Energy above the bulk and mean nearest-neighbour distance across a set of single layers

Using SIESTA with PBE+D3(BJ), the energy above the bulk and mean nearest-neighbour distance were calculated for 9 single layers, and the results are gathered in the table.

```
crystal   energy above the bulk (J/m²)  mean nearest-neighbour distance (Å)
Sb2Te2Se                          0.51                               3.0064
SnO2                              0.45                               2.1449
GeSeS                             0.44                               2.5051
SnSe2                             0.39                               2.7569
SnS2                              0.37                               2.6099
InSe                              0.36                               2.6819
GaSe                              0.32                               2.4833
BiSbI6                            0.28                               3.0638
MgCdCl4                           0.27                               2.5580
```

The mean nearest-neighbour distance spans from 2.1449 Å for SnO2 up to 3.0638 Å for BiSbI6. For these crystals, the energy above the bulk and the mean nearest-neighbour distance appear to vary independently of each other.